## Worked example with crystals of space group Pnnm and their lattice parameter b, lattice parameter c, mean nearest-neighbour distance and density of states near the Fermi level

For this exercise we took 8 crystals of space group Pnnm and calculated their lattice parameter b, lattice parameter c, mean nearest-neighbour distance and density of states near the Fermi level with PBEsol, using CP2K. The results are in the table.

| crystal | b (Å) | c (Å) | mean nearest-neighbour distance (Å) | DOS within 0.2 eV of the Fermi level (states/eV per atom) |
|---|---|---|---|---|
| MnO2 | 4.465 | 2.86 | 1.88 | 0.2 |
| W2C | 5.235 | 3.00 | 2.10 | 0.5 |
| NiAs2 | 5.775 | 3.55 | 2.34 | 0.4 |
| NiSe2 | 5.916 | 3.65 | 2.42 | 0.6 |
| PtSe2 | 5.952 | 3.89 | 2.54 | 0.6 |
| PdSe2 | 6.198 | 3.92 | 2.53 | 0.6 |
| PtGe2 | 6.260 | 2.96 | 2.52 | 0.4 |
| WSb2 | 7.056 | 3.04 | 2.77 | 0.8 |

As a rule, a higher density of states near the Fermi level went along with a larger mean nearest-neighbour distance in this table. The rule was a tendency, and it had exceptions. Not all crystals followed this. Compared with PtGe2, W2C had a higher density of states near the Fermi level, 0.5 states/eV per atom against 0.4 states/eV per atom, and still a smaller mean nearest-neighbour distance, 2.10 Å against 2.52 Å. The density of states near the Fermi level was highest for WSb2 at 0.8 states/eV per atom and lowest for MnO2 at 0.2 states/eV per atom.